Using r2SCAN in the unnamed plane-wave code, we calculated the mean nearest-neighbour distance and density of 18 crystals of space group R-3m, and the results are listed below.

```json
[
  {"crystal": "Sc2AsSe", "mean nearest-neighbour distance (Å)": 2.712, "density (g/cm³)": 4.9},
  {"crystal": "HfCo3", "mean nearest-neighbour distance (Å)": 2.500, "density (g/cm³)": 11.5},
  {"crystal": "Lu4Zn2CuIr", "mean nearest-neighbour distance (Å)": 2.919, "density (g/cm³)": 11.5},
  {"crystal": "Si3Ge2", "mean nearest-neighbour distance (Å)": 2.385, "density (g/cm³)": 3.6},
  {"crystal": "RbLaS2", "mean nearest-neighbour distance (Å)": 3.040, "density (g/cm³)": 3.9},
  {"crystal": "ZnSnO2", "mean nearest-neighbour distance (Å)": 2.283, "density (g/cm³)": 7.2},
  {"crystal": "Ag5I2N", "mean nearest-neighbour distance (Å)": 2.595, "density (g/cm³)": 7.3},
  {"crystal": "SnP3", "mean nearest-neighbour distance (Å)": 2.336, "density (g/cm³)": 4.1},
  {"crystal": "Zr2AlRh4Pb", "mean nearest-neighbour distance (Å)": 2.646, "density (g/cm³)": 10.2},
  {"crystal": "ZnCdO2", "mean nearest-neighbour distance (Å)": 2.206, "density (g/cm³)": 7.7},
  {"crystal": "Sn2SeS", "mean nearest-neighbour distance (Å)": 2.938, "density (g/cm³)": 5.6},
  {"crystal": "ScAlN2", "mean nearest-neighbour distance (Å)": 2.114, "density (g/cm³)": 4.2},
  {"crystal": "Ta5Nb", "mean nearest-neighbour distance (Å)": 2.829, "density (g/cm³)": 14.9},
  {"crystal": "CoCuSi4", "mean nearest-neighbour distance (Å)": 2.305, "density (g/cm³)": 4.9},
  {"crystal": "Cs2BrCl", "mean nearest-neighbour distance (Å)": 3.552, "density (g/cm³)": 3.5},
  {"crystal": "Zr3C2", "mean nearest-neighbour distance (Å)": 2.290, "density (g/cm³)": 6.3},
  {"crystal": "Pb5Te3Se2", "mean nearest-neighbour distance (Å)": 3.181, "density (g/cm³)": 8.0},
  {"crystal": "HfSi5N8", "mean nearest-neighbour distance (Å)": 1.840, "density (g/cm³)": 5.6}
]
```

No clear pattern connects density with mean nearest-neighbour distance across the table. For mean nearest-neighbour distance, the extremes are Cs2BrCl (3.552 Å), with the largest value, and HfSi5N8 (1.840 Å), with the smallest value.